## Films that contain aluminium: surface energy, mean nearest-neighbour distance and band gap

For 8 films that contain aluminium, the surface energy, mean nearest-neighbour distance and band gap given below were calculated at the PBE level using Quantum ESPRESSO 7.5.

```
crystal             crystal structure    film  surface energy (J/m²)  mean nearest-neighbour distance (Å)  band gap (eV)
AlAg(10-10)                     P-3m1   5.1 Å                   0.65                               2.6752            0.0
V2AlC(10-10)                 P6_3/mmc   5.0 Å                   2.80                               2.1596            0.0
Al2Ni(001)                       Immm   4.0 Å                   1.52                               2.6135            0.0
Al2InP3(100)                   Cmc2_1  17.9 Å                   0.77                               2.3935            1.7
Ga3AlN4(010)                       Cm   6.4 Å                   1.76                               1.8722            2.0
Al2Ga3As3P2(11-20)                R3m   8.0 Å                   0.66                               2.4089            1.1
AlPt(110)                   CsCl type  15.3 Å                   0.97                               2.6250            0.0
Sc2AlInN4(11-20)                 P3m1   3.5 Å                   1.26                               1.9427            1.8
```

In general, the mean nearest-neighbour distance is smaller where the band gap is larger, although the trend is not strict. The tendency does not hold for Al2Ga3As3P2(11-20) and V2AlC(10-10). Although Al2Ga3As3P2(11-20) has a larger band gap (1.1 eV, against 0.0 eV for V2AlC(10-10)), its mean nearest-neighbour distance of 2.4089 Å is larger than the 2.1596 Å of V2AlC(10-10). The mean nearest-neighbour distance ranges from 1.8722 Å for Ga3AlN4(010) to 2.6752 Å for AlAg(10-10).